Films that contain carbon: minimum direct gap, ionisation energy and electron affinity

This table holds minimum direct gap, ionisation energy and electron affinity for 9 films that contain carbon. The values come from WC calculations in SIESTA. All calculations use structures relaxed earlier with PBE.

```
crystal            crystal structure             film  minimum direct gap (eV)  ionisation energy (eV)  electron affinity (eV)
SnC(110)                 zinc blende  9.0 Å, H-capped                     1.88                    4.48                   2.716
HfSiC2(11-20)                    R3m            9.9 Å                     0.90                    3.50                   2.748
Si2Ge2SnC(100)                  Imm2            3.8 Å                     1.10                    4.86                   4.049
SiC(11-20)                  wurtzite  7.7 Å, H-capped                     2.98                    5.16                   2.185
CaBe2CS(11-20)                  P3m1            5.1 Å                     1.31                    3.08                   1.900
KCaCO3F(11-20)                 P-6m2           10.3 Å                     4.37                    5.43                   1.061
Si4Ge2SnC3(11-20)                R3m            3.5 Å                     0.66                    4.61                   4.043
In2CO(11-20)                     R3m            3.7 Å                     1.15                    4.98                   4.528
TiSiC2(11-20)                   P3m1            8.0 Å                     0.80                    4.24                   3.503
```

- As a rule, a larger minimum direct gap goes with a smaller electron affinity in this table.
- Compare In2CO(11-20) and TiSiC2(11-20): the minimum direct gap is 1.15 eV against 0.80 eV, the electron affinity 4.528 eV against 3.503 eV, so In2CO(11-20) combines a larger minimum direct gap with an electron affinity that is larger.
- The electron affinity is largest for In2CO(11-20) (4.528 eV) and smallest for KCaCO3F(11-20) (1.061 eV).